**Calculated ionisation energy, surface energy, band gap and mean nearest-neighbour distance of films with (010) faces**

The table lists the ionisation energy, surface energy, band gap and mean nearest-neighbour distance of 12 films with (010) faces. All values were calculated with HSE06 in VASP 6.6.1.

```
crystal	crystal structure	film	ionisation energy (eV)	surface energy (J/m²)	band gap (eV)	mean nearest-neighbour distance (Å)
KTlO(010)	C2/m	7.2 Å	4.000	0.23	2.05	2.3884
Al2BAs3(010)	Imm2	5.7 Å	4.922	1.11	0.68	2.2429
Cu2SiSeS2(010)	Imm2	11.0 Å	5.264	0.26	1.47	2.1871
ZnInAgTe3(010)	Cm	6.7 Å	5.592	0.26	1.75	2.6710
AlGa2As2P(010)	Imm2	17.8 Å	5.614	0.66	1.58	2.3926
Al3Ga3Sb2As3P(010)	Cm	6.1 Å	5.615	0.70	0.94	2.4526
Al4Sb2AsP(010)	Cm	6.2 Å	5.626	0.74	0.76	2.4484
Al4GaAsP4(010)	Cm	7.8 Å	6.107	0.91	2.02	2.3402
InAlN2(010)	Pna2_1	13.3 Å	6.197	1.88	2.51	1.9210
CaAl2O4(010)	P2_1/m	5.7 Å	6.375	1.02	5.18	1.9243
SiGeN2O(010)	Cc	11.3 Å	7.439	1.98	3.97	1.6768
NbAlO4(010)	P2_12_12	7.4 Å	7.499	1.28	3.92	1.8557
```

The band gap ranges from 0.68 eV for Al2BAs3(010) to 5.18 eV for CaAl2O4(010). Crystals with a higher ionisation energy mostly have a larger band gap as well. An exception appears with Al4Sb2AsP(010) and KTlO(010). With 5.626 eV, Al4Sb2AsP(010) has the higher ionisation energy, while KTlO(010) has 4.000 eV. The band gap of Al4Sb2AsP(010), 0.76 eV, is smaller than the 2.05 eV of KTlO(010). The mean band gap is 3.78 eV for the 4 crystals that contain oxygen. For the rest it is 1.46 eV.